I calculated the minimum direct gap and electron affinity of 20 films with (100) faces that contain oxygen with LDA in CP2K, and the table below lists the results.

| crystal | crystal structure | film | minimum direct gap (eV) | electron affinity (eV) |
|---|---|---|---|---|
| SiO2(100) | – | 8 Å, O at the surface | 6.753 | 1.927 |
| CaSO4(100) | Cmcm | 3.5 Å | 5.077 | 2.305 |
| Si3S2O4(100) | – | 8 Å, S at the surface | 4.786 | 2.001 |
| Al2O3(100) | C2/m | 11.6 Å | 4.720 | 2.559 |
| Si3Se2O4(100) | – | 8 Å, Se at the surface | 3.870 | 2.061 |
| LaAlO3(100) | I4/mcm | 10.8 Å | 3.499 | 3.057 |
| TiSiO4(100) | Cmmm | 6.2 Å | 3.461 | 4.943 |
| SiGeN2O(100) | P2_1 | 19.1 Å | 3.457 | 3.804 |
| SiGeO4(100) | P-42_1m | 4.3 Å | 3.380 | 5.654 |
| AlGaO3(100) | C2/m | 11.8 Å | 3.369 | 4.113 |
| BiPO4(100) | Cmcm | 10.5 Å | 3.098 | 4.721 |
| ZrO2(100) | P4_2/nmc | 9.0 Å | 3.028 | 2.457 |
| BSbO4(100) | I-4 | 9.6 Å | 2.530 | 4.227 |
| TiO2(100) | Pbcn | 9.1 Å | 2.399 | 5.653 |
| KLaTi2O6(100) | I-42m | 10.9 Å | 2.381 | 4.184 |
| Ga2O3(100) | C2/m | 12.1 Å | 2.207 | 5.191 |
| HgSO4(100) | Pmn2_1 | 13.1 Å | 1.924 | 6.327 |
| SnSiO4(100) | Pmn2_1 | 5.9 Å | 1.586 | 6.392 |
| Bi2SO2(100) | I4/mmm | 7.6 Å | 1.577 | 3.812 |
| VAlO4(100) | I-4m2 | 5.5 Å | 0.717 | 6.885 |

VAlO4(100) has the largest electron affinity in the table (6.885 eV), and SiO2(100) has the smallest electron affinity (1.927 eV). Crystals with a larger minimum direct gap mostly have a smaller electron affinity, though not in every case. One exception is SiGeO4(100): its minimum direct gap is larger than that of Bi2SO2(100) (3.380 eV against 1.577 eV), yet its electron affinity is larger (5.654 eV against 3.812 eV). The minimum direct gap hardly separates SnSiO4(100) from Bi2SO2(100) (1.586 eV against 1.577 eV), while the electron affinity does: 6.392 eV against 3.812 eV.